### Distance to the site's neighbours and change in volume per atom for a set of point defects in crystals that contain arsenic

The following table summarises the distance to the site's neighbours and change in volume per atom of 14 point defects in crystals that contain arsenic, each calculated with SevenNet-0 as implemented in SevenNet 0.13.0.

```
crystal	crystal structure	defect	mean distance to neighbours (Å)	change in volume (%)
Ga3SbAs2	P3m1	16.7% Pb	2.9617	8.63
Zr2As3Se	P4mm	Cl-doped, cell of 24 atoms	2.8973	-0.06
In3AsP2	I4/mmm	16.7% Pb	2.8684	3.25
EuAgAs	P6_3/mmc	25% Sn	2.6723	3.64
GaAs	wurtzite	Hg-doped, cell of 36 atoms	2.6228	1.41
RbZn4As3	P4/mmm	6.25% Ga	2.6071	0.14
In3SbAsN	P3m1	Si-doped, cell of 24 atoms	2.5644	-0.33
Ga2In4As3P3	P3m1	Si-doped, cell of 36 atoms	2.5423	0.79
AlAs	zinc blende	S-doped, cell of 32 atoms	2.4023	-0.99
RuAsP	Pmn2_1	Co-doped, cell of 24 atoms	2.2864	-1.71
BeGeAsP	R3m	25% S	2.2231	-1.86
AlGaSbAs	R3m	O-doped, cell of 28 atoms	2.1799	-2.97
In8AsN7	Cm	6.25% Zn	2.1759	-1.08
Ga2AsP	C2	C-doped, cell of 36 atoms	2.0787	-2.63
```

The largest distance to the site's neighbours in the table belongs to Ga3SbAs2 with 16.7% Pb, with 2.9617 Å, and the smallest distance to the site's neighbours to C-doped Ga2AsP, with 2.0787 Å. In most cases, a larger change in volume per atom goes together with a larger distance to the site's neighbours. The trend does not hold for Hg-doped GaAs and Cl-doped Zr2As3Se. Although Hg-doped GaAs has the larger change in volume per atom of the two (1.41 % against -0.06 %), its distance to the site's neighbours is smaller than that of Cl-doped Zr2As3Se (2.6228 Å against 2.8973 Å).